## Computed electron affinity and minimum direct gap for a set of films that contain bismuth

The table below lists the electron affinity and minimum direct gap of 6 films that contain bismuth, calculated with PBE in VASP. The geometries used here were obtained from an earlier relaxation with PBEsol.

| crystal | crystal structure | film | electron affinity (eV) | minimum direct gap (eV) |
|---|---|---|---|---|
| TlBiCl4(010) | Cmmm | 20.2 Å | 4.743 | 1.81 |
| TaBiO4(110) | I4_1/amd | 7.9 Å | 4.255 | 3.14 |
| TlBiS2(11-20) | R-3m | 4.1 Å | 3.041 | 2.07 |
| NaBiS2(11-20) | R-3m | 8.0 Å | 2.895 | 2.00 |
| Bi2TeO2(101) | I4/mmm | 7.6 Å | 3.080 | 1.16 |
| Al2BiAs(11-20) | P3m1 | 8.5 Å | 3.713 | 1.12 |

At 4.743 eV, the electron affinity of TlBiCl4(010) is the largest in the set. At the other end, NaBiS2(11-20) has an electron affinity of 2.895 eV. In this table, the minimum direct gap and the electron affinity show no clear relationship.